We begin with a table of 13 crystals of two elements and their bulk modulus, formation energy and shear modulus. The values come from calculations with PET-MAD-S 1.6, carried out in UPET 0.3.1.

| crystal | bulk modulus (GPa) | formation energy (eV/atom) | shear modulus (GPa) |
|---|---|---|---|
| RuAs2 (Pnnm) | 145 | -0.44 | 116.1 |
| ZrC (NiAs type) | 195 | -0.85 | 107.2 |
| WMo3 (P2/m) | 189 | 0.00 | 104.2 |
| NbZn2 (cubic Laves) | 139 | -0.25 | 73.8 |
| ScAg (CsCl type) | 78 | -0.27 | 35.9 |
| PdPt4 (C2/m) | 204 | -0.03 | 33.9 |
| Pd2Si (Pnnm) | 131 | -0.46 | 33.3 |
| V2H (C222) | 171 | -0.18 | 31.3 |
| V4Au5 (I4/mmm) | 155 | 0.04 | 24.8 |
| YP (P6_3/mmc) | 66 | -1.65 | 22.5 |
| Li3Pb (Fm-3m) | 27 | -0.40 | 16.2 |
| NaPb3 (Cu3Au type) | 33 | -0.16 | 11.8 |
| TlCl (CsCl type) | 26 | -1.20 | 10.8 |

The bulk modulus of PdPt4, 204 GPa, is the highest in the table, while that of TlCl, 26 GPa, is the lowest. If we compare the bulk modulus with the shear modulus, we see a general tendency for a higher bulk modulus to come with a higher shear modulus. PdPt4 and RuAs2 are one example that goes against this tendency. PdPt4 has the higher bulk modulus (204 GPa against 145 GPa), but its shear modulus is lower: 33.9 GPa against 116.1 GPa. Likewise, V4Au5 has a higher bulk modulus than ScAg (155 GPa and 78 GPa), and still its shear modulus is lower, at 24.8 GPa for V4Au5 and 35.9 GPa for ScAg.